**Computed mean nearest-neighbour distance and formation energy for crystals that contain titanium**

Listed below are the mean nearest-neighbour distance and formation energy of 8 crystals that contain titanium, as calculated with PBEsol in GPAW 26.7.0.

| crystal | structure | mean nearest-neighbour distance (Å) | formation energy (eV/atom) |
|---|---|---|---|
| TiO2 | Pnma | 1.83 | -3.0501 |
| ZrHf2TiO8 | P-42m | 1.99 | -3.4229 |
| ZrTiPb2O6 | P4mm | 2.04 | -2.4526 |
| HfTi2Pb3O9 | Cmmm | 2.09 | -2.4001 |
| BaSrTi2O6 | P4mm | 2.09 | -3.2057 |
| HfTiSn2O6 | Fm-3m | 2.13 | -2.3412 |
| TiTe | NiAs type | 2.75 | -0.6969 |
| TiNbAl10 | P312 | 2.79 | -0.1952 |

Crystals with a larger mean nearest-neighbour distance tend to have a higher formation energy as well. One deviation is seen for BaSrTi2O6 compared with ZrTiPb2O6: the mean nearest-neighbour distance is larger for BaSrTi2O6 (2.09 Å) than for ZrTiPb2O6 (2.04 Å), whereas the formation energy of BaSrTi2O6 (-3.2057 eV/atom) is lower than that of ZrTiPb2O6 (-2.4526 eV/atom). The mean nearest-neighbour distance is largest for TiNbAl10 (2.79 Å) and smallest for TiO2 (1.83 Å).